For 12 crystals that contain cadmium, the volume per atom and density given here were computed at the PET-OMat-S level using UPET. Unlike the other columns, the mean atomic mass is obtained from the formula rather than from the calculations.

```
crystal        structure  volume per atom (Å³)  mean atomic mass (u)  density (g/cm³)
Mg3Cd3Te5Se           Cm                34.041                    94            4.582
CdHgTeSe            P3m1                33.413                   130            6.455
Cd4Te2SeS          I-42m                32.001                   102            5.292
CdSnTe2             R-3m                30.738                   122            6.568
Cd8Se3S5            P3m1                27.517                    81            4.890
YCd            CsCl type                26.400                   101            6.332
MgZn2CdSe3S           Cm                25.043                    67            4.446
YCd3               Fm-3m                23.276                   107            7.600
Cd2SiO4            I-42d                14.361                    45            5.235
ZnCdF4              Cmmm                14.112                    42            4.977
CdCo2Sb2P6O24        R-3                12.999                    30            3.809
CdCo3N             Pm-3m                11.425                    61            8.814
```

The largest volume per atom in the table belongs to Mg3Cd3Te5Se (34.041 Å³), and the smallest to CdCo3N (11.425 Å³). In general, the mean atomic mass rises with the volume per atom, though not in every case. Mg3Cd3Te5Se and CdSnTe2 run counter to this tendency. Mg3Cd3Te5Se has the larger volume per atom of the two, 34.041 Å³ against 30.738 Å³, but a lower mean atomic mass, 94 u against 122 u. For the 4 entries that contain tellurium, the volume per atom averages 32.548 Å³. The corresponding mean for the other entries is 19.392 Å³.